This table contains calculated bulk modulus and Young's modulus for 12 crystals of space group Pm. Method: MACE-MPA-0. Code: MACE.

<table>
<tr><th>crystal</th><th>bulk modulus (GPa)</th><th>Young's modulus (GPa)</th></tr>
<tr><td>Mg2Sn2SeS3</td><td>57.8</td><td>72.6</td></tr>
<tr><td>ZrSi4Sn3S2O14</td><td>83.3</td><td>96.5</td></tr>
<tr><td>Si5Ge5C2</td><td>86.0</td><td>100.4</td></tr>
<tr><td>Al5InP4N2</td><td>98.1</td><td>111.0</td></tr>
<tr><td>Mg2ZnCuO4</td><td>105.0</td><td>78.5</td></tr>
<tr><td>CdGeH2O4</td><td>108.7</td><td>142.7</td></tr>
<tr><td>Y2Ti4AgAuO12</td><td>126.7</td><td>85.8</td></tr>
<tr><td>Ni2Pd4GeSn2</td><td>130.6</td><td>76.9</td></tr>
<tr><td>Zn2AlGa2InO8</td><td>160.1</td><td>157.8</td></tr>
<tr><td>Co2PdPtSi4</td><td>181.8</td><td>206.9</td></tr>
<tr><td>Nb2W2Si7Ge</td><td>229.3</td><td>370.9</td></tr>
<tr><td>Zr4HfWN6</td><td>265.6</td><td>302.4</td></tr>
</table>

A higher bulk modulus mostly goes with a higher Young's modulus in these crystals. Counter to this, Ni2Pd4GeSn2 combines a higher bulk modulus than Si5Ge5C2 (130.6 GPa against 86.0 GPa) with a lower Young's modulus (76.9 GPa against 100.4 GPa).

Y2Ti4AgAuO12 and Al5InP4N2 also depart from the tendency. Y2Ti4AgAuO12 has the higher bulk modulus (126.7 GPa against 98.1 GPa), but its Young's modulus, 85.8 GPa, is lower than that of Al5InP4N2, 111.0 GPa. The Young's modulus ranges from 72.6 GPa for Mg2Sn2SeS3 to 370.9 GPa for Nb2W2Si7Ge. Within the table, the 3 crystals that contain tin show a mean Young's modulus of 82.0 GPa, compared with 172.9 GPa for those that do not.

Calculations of this kind do not show whether all of these crystals can be made. Some of them exist only on paper.